Each row is one of 8 crystals that contain silicon. The columns give effective electron mass, effective hole mass and band gap. Every value was calculated with mBJ, using VASP 6.6.1. Structure relaxation used a different method: HSE06.

```
crystal        structure  electron mass (mₑ)  hole mass (mₑ)  band gap (eV)
Si2Bi2O7           Fd-3m                0.43             4.2            3.9
ZnSiN2            Pna2_1                0.37             1.4            4.4
SiC                 P3m1                0.39             0.6            2.7
Ag2HgSiTe3O           Cm                0.21             0.5            1.0
SiC          zinc blende                0.32             0.5            2.3
Cd2Si2AsP3            C2                0.38             0.4            2.0
BeCdSi2As4           I-4                0.29             0.3            1.7
CuAgHgSiTe4          I-4                0.09             0.2            0.5
```

The band gap and the effective hole mass tend to rise together. Crystals with a larger band gap mostly have a larger effective hole mass. Compare Cd2Si2AsP3 with Ag2HgSiTe3O. The band gap of Cd2Si2AsP3 is larger, at 2.0 eV against 1.0 eV. The effective hole mass of Cd2Si2AsP3 is smaller, at 0.4 mₑ against 0.5 mₑ. This breaks the trend. At the top of the effective hole mass range is Si2Bi2O7, with 4.2 mₑ. At the bottom is CuAgHgSiTe4, with 0.2 mₑ.